Band gaps of crystals that contain oxygen

For 10 crystals that contain oxygen, we calculated the band gaps with TPSS, using VASP. The results are collected in the following table. For the geometry, we used structures that had already been relaxed with r2SCAN. No calculation is involved in the mean atomic mass. It is fixed by the formula.

```
crystal             band gap (eV)  mean atomic mass (u)
WO2 (rutile)                 0.00                 71.95
Y4As2O3 (P-6m2)              0.00                 61.50
Ca2TaBiO6 (P4/mmm)           0.00                 56.61
TiO2 (C2/m)                  2.86                 26.62
YTaO4 (P2/c)                 4.17                 55.64
ZrHfO4 (I-4m2)               4.20                 55.62
WSO2 (P4/mmm)                0.00                 61.97
HfTiO (P2/m)                 0.00                 80.79
GeO2 (P6_222)                3.53                 34.88
SrZrO3 (Pnma)                3.86                 45.37
```

Compare Ca2TaBiO6 and ZrHfO4: with a mean atomic mass of 56.61 u and 55.62 u, they are very close, yet the band gap is 0.00 eV for one and 4.20 eV for the other. On the whole, a higher mean atomic mass tends to come with a smaller band gap. YTaO4 and TiO2 go against this tendency. With a mean atomic mass of 55.64 u, YTaO4 is above TiO2 (26.62 u), while the band gap of YTaO4, 4.17 eV, is larger than that of TiO2, 2.86 eV. A further case that runs against the tendency: ZrHfO4 has a higher mean atomic mass than GeO2 (55.62 u and 34.88 u), and still its band gap is larger, at 4.20 eV compared with 3.53 eV for GeO2.